For 17 crystals that contain indium, the minimum optical phonon frequency, volume per atom and formation energy were calculated with MACE-MPA-0, using MACE, and are listed below.

| crystal | min. optical phonon at Γ (cm⁻¹) | volume per atom (Å³) | formation energy (eV/atom) |
|---|---|---|---|
| In5B2Sb7 (R3m) | 19 | 31.024 | 0.223 |
| MgIn4P4O (P-43m) | −99 | 20.930 | 0.019 |
| In3Ni9C (P4/mmm) | 78 | 12.544 | −0.063 |
| In4BiSbP2 (R3m) | 25 | 31.964 | −0.077 |
| InNi3N (Pm-3m) | 103 | 11.696 | −0.099 |
| Al4InSb5 (R3m) | 31 | 31.035 | −0.147 |
| YIn4N5 (C2/m) | 94 | 13.398 | −0.151 |
| In8Sb3As3P2 (P3m1) | 19 | 31.199 | −0.167 |
| InCuAgPd (F-43m) | 105 | 16.614 | −0.171 |
| GaInAsP (Pmn2_1) | 63 | 25.119 | −0.306 |
| Sc3In3B2N8 (P3m1) | −284 | 13.180 | −0.442 |
| GaIn3S6 (R3) | 58 | 21.646 | −0.501 |
| In4P3Cl3 (Cm) | 15 | 26.447 | −0.511 |
| Al2Ga3InN6 (P3m1) | 63 | 11.985 | −0.690 |
| ScInN2 (P-3m1) | 71 | 12.280 | −0.822 |
| ScInS3 (P6_3/mmc) | 40 | 23.449 | −1.108 |
| Ba3In2Se3O3 (Imm2) | −119 | 26.244 | −1.654 |

- In5B2Sb7 shows the highest formation energy in the table, 0.223 eV/atom. The lowest formation energy, −1.654 eV/atom, belongs to Ba3In2Se3O3.
- Ordering the crystals by formation energy gives no recognisable order in the volume per atom.
- Splitting the table gives 3 crystals that contain scandium, with a mean formation energy of −0.791 eV/atom. The other crystals average −0.307 eV/atom.

Phonon frequencies below zero in this table are imaginary frequencies written with a negative sign. They indicate that this form of the structure is not stable.